# The densities of states near the Fermi level of crystals that contain tantalum

For 16 crystals that contain tantalum, the densities of states near the Fermi level were calculated with LDA in SIESTA 5.4.2, and the results are collected in the following table. All calculations were performed on structures that had been relaxed with PBEsol beforehand. No calculation enters the mean atomic mass, which is fixed by the formula of each crystal.

```
crystal,structure,DOS within 0.2 eV of the Fermi level (states/eV per atom),mean atomic mass (u)
TaW2,CdI2 type,0.423,182.88
Ta3CN2,Amm2,0.219,97.15
Hf2Ta3C5,R-3m,0.269,95.99
HfTaC2,P4/nmm,0.232,95.87
TaWSi2Ge2,P4/mmm,0.247,94.37
ZrTa3Si4,Pmm2,0.446,93.30
TaVWC2,R3m,0.598,87.95
Ti2Ta2Co5Ni,P4mm,1.345,81.10
TaSi2,P6_422,0.338,79.04
TaNbC2,P4/mmm,0.335,74.47
BaTaO3,cubic perovskite,0.225,73.26
TaNb2N3,P-6m2,0.097,68.13
TaNb3CN3,P3m1,0.356,64.21
TaVC2,P4/mmm,0.491,63.98
TaAl2C2,P6_3/mmc,0.247,51.79
TaSi2C3,P3m1,0.411,45.53
```

The density of states near the Fermi level ranges from 0.097 states/eV per atom for TaNb2N3 to 1.345 states/eV per atom for Ti2Ta2Co5Ni. Within this set of crystals, the density of states near the Fermi level shows no evident dependence on the mean atomic mass.